Computed gap between filled and empty levels and maximum atomic spin moment for point defects in crystals that contain yttrium

The gap between filled and empty levels and maximum atomic spin moment shown here for 17 point defects in crystals that contain yttrium come from HSE06 calculations run in VASP. All geometries were relaxed with r2SCAN first, and the values here were calculated on those.

| crystal | crystal structure | defect | gap between filled and empty levels (eV) | max. spin moment of an atom (μB) |
|---|---|---|---|---|
| YCuO2 | R-3m | Co-doped, cell of 28 atoms | 2.98 | 2.028 |
| Y2TaNbO8 | C2 | Nb-on-Y antisite (site 1 of 2), cell of 24 atoms | 1.32 | 1.642 |
| YVO4 | I4_1/amd | Ru-doped, cell of 36 atoms | 1.80 | 0.693 |
| Y2Si2O7 | C2/m | 25% Ga | 1.11 | 0.630 |
| LaY2Sc3O9 | Cm | Ca-doped, cell of 30 atoms | 1.36 | 0.615 |
| Y2ZnNiO6 | R-3 | Al-doped, cell of 40 atoms | 0.00 | 0.509 |
| BaY2O4 | spinel | Ba vacancy, cell of 27 atoms | 1.43 | 0.427 |
| LaYNb2O8 | C2 | 25% Zr | 0.33 | 0.337 |
| YScTa2O8 | P2 | 12.5% F | 1.00 | 0.332 |
| Y2CN2O2 | P6_3/mmc | B-doped, cell of 42 atoms | 0.86 | 0.331 |
| NaYS2 | R-3m | Y vacancy, cell of 27 atoms | 0.00 | 0.286 |
| Y3ScO6 | R3 | Ba-doped, cell of 30 atoms | 0.35 | 0.245 |
| Y3TaO7 | Cmcm | Hf-doped, cell of 44 atoms | 0.00 | 0.236 |
| YTaO4 | P2/c | Ca-doped, cell of 24 atoms | 0.00 | 0.125 |
| YClO | P4/nmm | Li interstitial, cell of 25 atoms | 0.26 | 0.102 |
| Y2O3 | Ia-3 | Ba-doped, cell of 40 atoms | 0.00 | 0.094 |
| LaYH6O6 | P-6 | Li interstitial, cell of 29 atoms | 1.07 | 0.052 |

The maximum atomic spin moment and the gap between filled and empty levels mostly move together, so a larger maximum atomic spin moment usually means a larger gap between filled and empty levels. Compare Al-doped Y2ZnNiO6 with the Li interstitial in LaYH6O6. Although the maximum atomic spin moment of Al-doped Y2ZnNiO6 is larger (0.509 μB against 0.052 μB), its gap between filled and empty levels is smaller, at 0.00 eV against 1.07 eV.